Calculated values of surface energy and mean nearest-neighbour distance for films that contain silver

We calculated the surface energy and mean nearest-neighbour distance of 18 films that contain silver with PET-MAD-S 1.6 as implemented in UPET, and the values are collected in the table.

```json
[
  {"crystal": "AgAuI2(11-20)", "crystal structure": "R3m", "film": "4.6 Å", "surface energy (J/m²)": 0.064, "mean nearest-neighbour distance (Å)": 2.69},
  {"crystal": "InAgBi(010)", "crystal structure": "Imm2", "film": "8.4 Å", "surface energy (J/m²)": 0.167, "mean nearest-neighbour distance (Å)": 2.99},
  {"crystal": "AgCl(001)", "crystal structure": "rock salt", "film": "11.2 Å", "surface energy (J/m²)": 0.215, "mean nearest-neighbour distance (Å)": 2.71},
  {"crystal": "Ag2Te(010)", "crystal structure": "P2_1/c", "film": "6.8 Å", "surface energy (J/m²)": 0.243, "mean nearest-neighbour distance (Å)": 2.73},
  {"crystal": "Ag2GeS3(010)", "crystal structure": "Cmc2_1", "film": "3.5 Å", "surface energy (J/m²)": 0.256, "mean nearest-neighbour distance (Å)": 2.25},
  {"crystal": "TlAgSe(010)", "crystal structure": "Pnma", "film": "4.6 Å", "surface energy (J/m²)": 0.259, "mean nearest-neighbour distance (Å)": 2.71},
  {"crystal": "AgF(001)", "crystal structure": "rock salt", "film": "12.2 Å", "surface energy (J/m²)": 0.381, "mean nearest-neighbour distance (Å)": 2.45},
  {"crystal": "SrAgBiSe3(010)", "crystal structure": "P2_1/m", "film": "10.4 Å", "surface energy (J/m²)": 0.475, "mean nearest-neighbour distance (Å)": 2.75},
  {"crystal": "LiAg(001)", "crystal structure": "I4_1/amd", "film": "6.0 Å", "surface energy (J/m²)": 0.724, "mean nearest-neighbour distance (Å)": 2.74},
  {"crystal": "LiGaAg2(110)", "crystal structure": "Heusler", "film": "4.4 Å", "surface energy (J/m²)": 0.753, "mean nearest-neighbour distance (Å)": 2.71},
  {"crystal": "Ag2F(11-20)", "crystal structure": "CdI2 type", "film": "7.4 Å", "surface energy (J/m²)": 0.760, "mean nearest-neighbour distance (Å)": 2.42},
  {"crystal": "Ag2O3(110)", "crystal structure": "Fdd2", "film": "8.1 Å", "surface energy (J/m²)": 0.821, "mean nearest-neighbour distance (Å)": 1.89},
  {"crystal": "Ca3Ag3AsP2(10-10)", "crystal structure": "P-62m", "film": "12.1 Å", "surface energy (J/m²)": 1.048, "mean nearest-neighbour distance (Å)": 2.71},
  {"crystal": "GaAgO2(11-20)", "crystal structure": "R-3m", "film": "9.0 Å", "surface energy (J/m²)": 1.070, "mean nearest-neighbour distance (Å)": 1.96},
  {"crystal": "Ag3Pd(100)", "crystal structure": "Pnnm", "film": "10.0 Å", "surface energy (J/m²)": 1.096, "mean nearest-neighbour distance (Å)": 2.81},
  {"crystal": "ZnCuAgPt(110)", "crystal structure": "Pmm2", "film": "6.7 Å", "surface energy (J/m²)": 1.157, "mean nearest-neighbour distance (Å)": 2.59},
  {"crystal": "ThAg2(11-20)", "crystal structure": "P6/mmm", "film": "9.6 Å", "surface energy (J/m²)": 1.303, "mean nearest-neighbour distance (Å)": 2.93},
  {"crystal": "TaAg(001)", "crystal structure": "P4/nmm", "film": "6.0 Å", "surface energy (J/m²)": 4.574, "mean nearest-neighbour distance (Å)": 2.81}
]
```

With 4.574 J/m², TaAg(001) showed the highest surface energy of all entries. At the other end, the surface energy of AgAuI2(11-20) was 0.064 J/m². In this set of crystals, the surface energy varied without any apparent dependence on the mean nearest-neighbour distance.